For 14 crystals of two elements, the densities of states near the Fermi level were calculated in FLEUR with PBEsol. The results are tabulated here. Geometries come from an earlier relaxation with PBE. The mean atomic mass requires no calculation beyond the formula.

```
crystal,mean atomic mass (u),DOS within 0.2 eV of the Fermi level (states/eV per atom)
ZrRh (CsCl type),97.07,0.964
Ti3Ir (Pm-3n),83.96,1.389
TiB2 (P6/mmm),23.16,0.129
TaMo7 (P2/m),106.57,0.563
ZrPt (CsCl type),143.15,1.046
Ti3W4 (Fmmm),125.57,1.210
PtBi2 (P31m),204.35,0.420
TiSn (P-3m1),83.29,0.982
InSi (I-4m2),71.45,0.485
SnSb (rock salt),120.23,0.482
TaV (Cmmm),115.95,1.713
Co3Mo (P6_3/mmc),68.19,0.916
Ge3Sn (P-4m2),84.15,0.071
IrSi (Pnma),110.15,0.425
```

Of all entries, TaV shows the highest density of states near the Fermi level (1.713 states/eV per atom) and Ge3Sn the lowest density of states near the Fermi level (0.071 states/eV per atom). No clear relation between the density of states near the Fermi level and the mean atomic mass is seen in this table. PtBi2 (0.420 states/eV per atom) and IrSi (0.425 states/eV per atom) match in density of states near the Fermi level. Their mean atomic mass differs: 204.35 u for PtBi2, 110.15 u for IrSi.